# Distance to the site's neighbours and substitution energy for a set of point defects in crystals that contain palladium

This table holds the distance to the site's neighbours and substitution energy that I calculated for 13 point defects in crystals that contain palladium. The calculations were done with PBE in GPAW.

```
crystal	crystal structure	defect	mean distance to neighbours (Å)	substitution energy (eV)
PdPb2	I4/mcm	Sn-doped, cell of 24 atoms	3.43	-0.19
PdBi	NiAs type	Pb-doped, cell of 32 atoms	2.89	0.13
LiPd3	Cu3Au type	Pb-doped, cell of 32 atoms	2.84	0.40
HfPdSi	Pnma	Sb-doped, cell of 24 atoms	2.80	1.24
Pd2Te2SeS	Pm	I-doped, cell of 24 atoms	2.80	0.50
ZnAl4Pd	I222	Mg-doped, −1.2% biaxial strain in the (100) plane, cell of 24 atoms	2.71	0.77
LiGa2Pd	Heusler	Ge-doped, cell of 32 atoms	2.68	0.42
Li4Ga2PdPt	R3m	Ge-doped, cell of 32 atoms	2.61	0.04
BaNaPdH3	P6_3/mmc	Sr-doped, cell of 36 atoms	2.58	0.00
PdIrGe	P4/nmm	Ga-doped, cell of 24 atoms	2.54	0.21
CaPdBr6	R-3	Pt-doped, cell of 32 atoms	2.51	-0.33
PdSe2	Pa-3	S-doped, cell of 24 atoms	2.50	0.18
BePdF6	R-3	Cu-doped, cell of 32 atoms	1.97	1.19
```

In this table, knowing the substitution energy of a crystal tells me little about its distance to the site's neighbours. I find the largest distance to the site's neighbours for Sn-doped PdPb2 (3.43 Å) and the smallest for Cu-doped BePdF6 (1.97 Å). All defects are taken as neutral. Their energies refer to atoms exchanged with the pure elements.